# Density and volume per atom across crystals of space group Fd-3m

The table lists density and volume per atom for 12 crystals of space group Fd-3m, calculated with PET-OMat-S in UPET 0.3.1. The mean atomic mass column follows directly from each formula and was not calculated.

| crystal | density (g/cm³) | mean atomic mass (u) | volume per atom (Å³) |
|---|---|---|---|
| Nb2C | 7.598 | 65.9 | 14.411 |
| Ir3O4 | 12.385 | 91.5 | 12.271 |
| CsAlO2 | 4.613 | 48.0 | 17.268 |
| RbOs2S6 | 4.867 | 73.1 | 24.953 |
| TiTaC2 | 9.768 | 63.2 | 10.745 |
| Ta2C | 14.720 | 124.6 | 14.060 |
| CoPd | 10.264 | 82.7 | 13.375 |
| GaH3 | 2.377 | 18.2 | 12.704 |
| V2Si2O7 | 4.540 | 24.5 | 8.980 |
| GeO2 | 2.728 | 34.9 | 21.227 |
| CO2 | 2.295 | 14.7 | 10.613 |
| SiO2 | 1.924 | 20.0 | 17.288 |

Across these crystals, the mean atomic mass gives no clear indication of the volume per atom.